Table of c-axis phonon-limited resistivity at 300 K, basal-plane Drude plasma energy and transverse speed of sound for crystals of space group R32

For this part of the report, 7 crystals of space group R32 were calculated with PBEsol in the unnamed plane-wave code, and their c-axis phonon-limited resistivity at 300 K, basal-plane Drude plasma energy and transverse speed of sound are given in the table.

```
crystal  c-axis phonon-limited resistivity at 300 K (μΩ cm)  basal-plane Drude plasma energy (eV)  transverse speed of sound (km/s)
Al5Mo                                                 18.12                                   3.9                               4.6
IrRu5                                                  6.11                                   7.7                               3.9
VMo2N3                                                10.13                                   5.8                               5.2
VW2N3                                                 12.12                                   6.1                               4.2
InPd5                                                 13.35                                   5.2                               2.1
InAg5                                                  4.21                                   7.2                               1.7
PtRu5                                                 10.50                                   5.5                               3.6
```

When the crystals were compared, those with a higher c-axis phonon-limited resistivity at 300 K mostly had a lower basal-plane Drude plasma energy. The trend was broken by IrRu5 and InAg5: although the c-axis phonon-limited resistivity at 300 K of IrRu5 (6.11 μΩ cm) was higher than that of InAg5 (4.21 μΩ cm), its basal-plane Drude plasma energy (7.7 eV) was higher than that of InAg5 (7.2 eV). The highest basal-plane Drude plasma energy in the table was found for IrRu5, at 7.7 eV, while the lowest basal-plane Drude plasma energy was that of Al5Mo, at 3.9 eV.